The table below collects the band gap on the k-point mesh and maximum atomic spin moment for 16 crystals of space group Cmcm, computed with PBE+U in VASP. Zero stands for any gap under 0.1 eV.

```
crystal	gap on the k-point mesh (eV)	max. spin moment of an atom (μB)
Mg2VBiO6	3.2	0.00
Na3NiPdO4	0.8	1.06
Ti2NiO5	2.4	1.79
RbTiCoF7	2.6	2.79
InCoF5	2.9	2.81
CrCoF5	2.7	2.92
VCrCdO4	0.3	3.72
Na3MnPtO4	1.6	3.77
Ga2InFe3O9	1.7	4.24
MnReO3F2	0.2	4.63
CsTiMnF7	2.5	4.68
Eu3ReB7	0.0	6.65
LaEuZn5Sn	0.0	6.74
Gd3Rh4Ru	0.0	6.91
GdAl8Ga2Fe2	0.0	6.92
Gd3Zn2Si3	0.0	7.06
```

As a rough rule in this table, a larger maximum atomic spin moment goes along with a smaller band gap on the k-point mesh, with some exceptions. Not every pair fits. With 2.92 μB, CrCoF5 has a larger maximum atomic spin moment than Na3NiPdO4 (1.06 μB), and still its band gap on the k-point mesh of 2.7 eV is larger than that of Na3NiPdO4, 0.8 eV. Split the table into the 3 crystals that contain cobalt and the others, and the mean band gap on the k-point mesh is 2.7 eV for the first group and 1.0 eV for the second.